### Maximum atomic spin moment, volume per atom and density in a set of crystals of four elements

Here we have calculated the maximum atomic spin moment, volume per atom and density for 12 crystals of four elements, using PBE as the method and the unnamed code as the program, and collected the results in a table.

```json
[
  {"crystal": "KMnP2S7", "structure": "C2", "max. spin moment of an atom (μB)": 3.46, "volume per atom (Å³)": 25.387, "density (g/cm³)": 2.262},
  {"crystal": "Na3LiFe4O8", "structure": "P1", "max. spin moment of an atom (μB)": 3.24, "volume per atom (Å³)": 13.178, "density (g/cm³)": 3.365},
  {"crystal": "GaFeSb2O6", "structure": "R3", "max. spin moment of an atom (μB)": 3.65, "volume per atom (Å³)": 13.491, "density (g/cm³)": 5.725},
  {"crystal": "EuCdTeS", "structure": "R3m", "max. spin moment of an atom (μB)": 6.73, "volume per atom (Å³)": 27.922, "density (g/cm³)": 6.304},
  {"crystal": "Eu2MnCrSb4", "structure": "Imm2", "max. spin moment of an atom (μB)": 6.74, "volume per atom (Å³)": 25.779, "density (g/cm³)": 7.230},
  {"crystal": "BaLaRu2O6", "structure": "Fm-3m", "max. spin moment of an atom (μB)": 0.86, "volume per atom (Å³)": 12.893, "density (g/cm³)": 7.397},
  {"crystal": "Lu2ScTiO6", "structure": "I4/m", "max. spin moment of an atom (μB)": 0.43, "volume per atom (Å³)": 11.883, "density (g/cm³)": 7.528},
  {"crystal": "Ga3Fe3Co4Ni2", "structure": "P-3m1", "max. spin moment of an atom (μB)": 2.82, "volume per atom (Å³)": 11.838, "density (g/cm³)": 8.531},
  {"crystal": "MnFeCo2Ni4", "structure": "Pmm2", "max. spin moment of an atom (μB)": 3.06, "volume per atom (Å³)": 11.221, "density (g/cm³)": 8.573},
  {"crystal": "InCo4Ni2Sb", "structure": "R-3m", "max. spin moment of an atom (μB)": 1.33, "volume per atom (Å³)": 13.125, "density (g/cm³)": 9.326},
  {"crystal": "Mn2Ni4HgGe", "structure": "R-3m", "max. spin moment of an atom (μB)": 3.43, "volume per atom (Å³)": 13.085, "density (g/cm³)": 9.801},
  {"crystal": "Fe3Ni2Ir4Si3", "structure": "P-3m1", "max. spin moment of an atom (μB)": 2.83, "volume per atom (Å³)": 12.737, "density (g/cm³)": 12.364}
]
```

There is a clear trend between the maximum atomic spin moment and the volume per atom. On the whole, the crystals with a larger maximum atomic spin moment also show a larger volume per atom. The comparison of MnFeCo2Ni4 with BaLaRu2O6 goes against the trend. Although MnFeCo2Ni4 has the larger maximum atomic spin moment of the two, 3.06 μB rather than 0.86 μB, its volume per atom is smaller: 11.221 Å³ against 12.893 Å³.